# Silicon vacancies in crystals that contain silicon: outward shift of the neighbours, defect formation energy and maximum shift of a host atom

Listed below are 14 silicon vacancies in crystals that contain silicon with their outward shift of the neighbours, defect formation energy and maximum shift of a host atom, as obtained from PET-MAD-S 1.6 calculations in UPET 0.3.1.

```
crystal  crystal structure                                                                             defect  mean outward shift of neighbours (Å)  defect formation energy (eV)  max. shift of a host atom (Å)
TaSi2C3               P3m1                                         Si vacancy (site 2 of 4), cell of 47 atoms                                  0.29                         6.823                          0.325
LaIrSi3               I4mm                                         Si vacancy (5-fold site), cell of 24 atoms                                  0.26                         1.818                          0.306
Si11Sn                  Cm                                        Si vacancy (site 3 of 11), cell of 23 atoms                                  0.21                         2.914                          0.889
Si2GeC                 R3m                                         Si vacancy (4-fold site), cell of 27 atoms                                  0.19                        -0.810                          0.436
Si7Ge                  R3m                                         Si vacancy (site 6 of 7), cell of 31 atoms                                  0.18                         3.363                          0.816
Nb3Si                Pm-3n                                                       Si vacancy, cell of 31 atoms                                  0.02                         2.651                          0.032
Pt2Si                P-62m                                         Si vacancy (9-fold site), cell of 26 atoms                                 -0.04                         0.329                          0.292
Cr3Si                Pm-3n                                                       Si vacancy, cell of 31 atoms                                 -0.05                         4.345                          0.046
Ta2Si               I4/mcm                                                       Si vacancy, cell of 23 atoms                                 -0.05                         1.305                          0.083
ThSi2             I4_1/amd                                                       Si vacancy, cell of 29 atoms                                 -0.15                        -0.696                          0.153
Si2Ge                 P3m1                                         Si vacancy (site 4 of 8), cell of 47 atoms                                 -0.20                         3.171                          0.260
Si7Sn5                  Cm                                         Si vacancy (site 5 of 7), cell of 23 atoms                                 -0.23                         2.563                          0.785
Si5Ge3                Amm2                                        Si vacancy (next to 4 Ge), cell of 31 atoms                                 -0.27                         3.013                          0.329
Si7Sn                   Pm  Si vacancy (site 2 of 7), −1% biaxial strain in the (001) plane, cell of 31 atoms                                 -0.57                         1.920                          2.117
```

A relation between defect formation energy and outward shift of the neighbours cannot be made out from these values. All defects are in the neutral charge state, and their energies are given for exchange of atoms with the pure elements.